Calculations with PET-OMAD-S in UPET 0.3.1 supply the elastic constant C44, elastic constant C12 and minimum optical phonon frequency of 8 crystals of three elements, and these values make up the table below.

```
crystal          structure  C44 (GPa)  C12 (GPa)  min. optical phonon at Γ (cm⁻¹)
Ta3SiGe2             P-3m1      86.92      99.04                               58
ZrZnCu2            Heusler      48.18     113.96                              134
Ga4SbAs3             P-43m      46.32      43.91                               68
TiGaAu2            Heusler      45.28     142.67                               83
Ga2PdSi2             P-3m1      31.68      58.50                               75
Si6SnPb                R3m      29.97      49.20                               56
Na2InPb              F-43m       8.68      24.39                               70
TlPbI3    cubic perovskite       0.34       4.55                              -45
```

In most cases, the crystals whose elastic constant C44 is higher are also those whose elastic constant C12 is higher. One exception is Ta3SiGe2. Its elastic constant C44 of 86.92 GPa exceeds the 45.28 GPa of TiGaAu2, while its elastic constant C12, at 99.04 GPa, is lower than that of TiGaAu2, at 142.67 GPa. A negative value in the table of phonon frequencies stands for an imaginary frequency. Such a value tells us that the structure is unstable in this form.